Mean nearest-neighbour distance, density and density of states near the Fermi level of crystals of space group C2/m

Here are the calculated mean nearest-neighbour distance, density and density of states near the Fermi level of 11 crystals of space group C2/m. Method: r2SCAN, run in VASP 6.6.1.

| crystal | mean nearest-neighbour distance (Å) | density (g/cm³) | DOS within 0.2 eV of the Fermi level (states/eV per atom) |
|---|---|---|---|
| Ti4NbN5 | 2.11 | 6.0 | 0.41 |
| Ti2WMoC4 | 2.16 | 8.6 | 0.31 |
| HfTiNb2C4 | 2.21 | 8.5 | 0.31 |
| WP2 | 2.38 | 9.2 | 0.27 |
| OsSe4 | 2.44 | 7.6 | 0.27 |
| Ni2Cu5 | 2.49 | 9.3 | 0.49 |
| Cu5Pt | 2.52 | 11.6 | 0.30 |
| VWSi4 | 2.56 | 7.4 | 0.31 |
| In2Ni3Sn2 | 2.60 | 8.6 | 0.43 |
| Hf3As4 | 2.65 | 8.9 | 0.17 |
| ReW7 | 2.73 | 19.3 | 0.54 |

Across the table, the density of states near the Fermi level ranges from 0.17 states/eV per atom for Hf3As4 to 0.54 states/eV per atom for ReW7. There is no clear trend between density and density of states near the Fermi level among these crystals. With 9.2 g/cm³ and 9.3 g/cm³, WP2 and Ni2Cu5 are nearly equal in density. Their density of states near the Fermi level is not: 0.27 states/eV per atom versus 0.49 states/eV per atom.